I used VASP with PBE+D3(BJ) to calculate the change in volume per atom and distance to the site's neighbours for 14 point defects in crystals that contain tellurium. The table gives the values I obtained.

\begin{tabular}{lrrrr}
\hline
crystal & crystal structure & defect & change in volume (\%) & mean distance to neighbours (Å) \\
\hline
InSbTe3 & R3m & 16.7\% Br & 2.0 & 3.038 \\
BiSbTe2S & R3m & Br-doped, cell of 35 atoms & 1.5 & 3.136 \\
Sn4Te2Se5S & P3m1 & 16.7\% Bi & 1.4 & 3.004 \\
WTeSe & P-6m2 & Nb-doped, cell of 24 atoms & 1.0 & 2.762 \\
NbTeSe & P-6m2 & Bi-doped, cell of 36 atoms & 0.5 & 2.988 \\
Hf3Te2Se4 & P-3m1 & Br-doped, cell of 36 atoms & -0.6 & 2.753 \\
Mo2TeSe3 & P-3m1 & Sb-doped, cell of 36 atoms & -0.7 & 2.781 \\
BiSbTe2 & P3m1 & As-doped, cell of 36 atoms & -0.8 & 2.816 \\
W2TeSe3 & P3m1 & 16.7\% As & -1.1 & 2.557 \\
WTe2 & Pmn2\_1 & 12.5\% Sb & -1.7 & 2.830 \\
BiSb3Te4Se2 & R3m & As-doped, cell of 30 atoms & -1.9 & 2.756 \\
Ga3InTeSe3 & P3m1 & P-doped, −0.75\% biaxial strain in the (0001) plane, cell of 32 atoms & -2.2 & 2.318 \\
Sc2TeSe2 & R3m & 25\% P, −1\% biaxial strain in the (0001) plane & -2.9 & 2.574 \\
BiSbTe2Se & P2\_1/m & 12.5\% As & -3.1 & 2.807 \\
\hline
\end{tabular}

The distance to the site's neighbours ranges from 2.318 Å for P-doped Ga3InTeSe3 to 3.136 Å for Br-doped BiSbTe2S. When I compared the distance to the site's neighbours with the change in volume per atom, a larger distance to the site's neighbours was most of the time linked to a larger change in volume per atom. An example that breaks the pattern is BiSbTe2Se with 12.5% As compared with W2TeSe3 with 16.7% As. Its distance to the site's neighbours (2.807 Å) is larger than that of W2TeSe3 with 16.7% As (2.557 Å), and still its change in volume per atom (-3.1 %) is smaller than the -1.1 % of W2TeSe3 with 16.7% As. WTe2 with 12.5% Sb and Nb-doped WTeSe also do not follow the pattern. With 2.830 Å, WTe2 with 12.5% Sb has the larger distance to the site's neighbours of the two (Nb-doped WTeSe has 2.762 Å), but its change in volume per atom is smaller: -1.7 % for WTe2 with 12.5% Sb and 1.0 % for Nb-doped WTeSe. A similar distance to the site's neighbours does not mean a similar change in volume per atom here. Nb-doped WTeSe and As-doped BiSb3Te4Se2 have distances to the site's neighbours of 2.762 Å and 2.756 Å, but changes in volume per atom of 1.0 % and -1.9 %.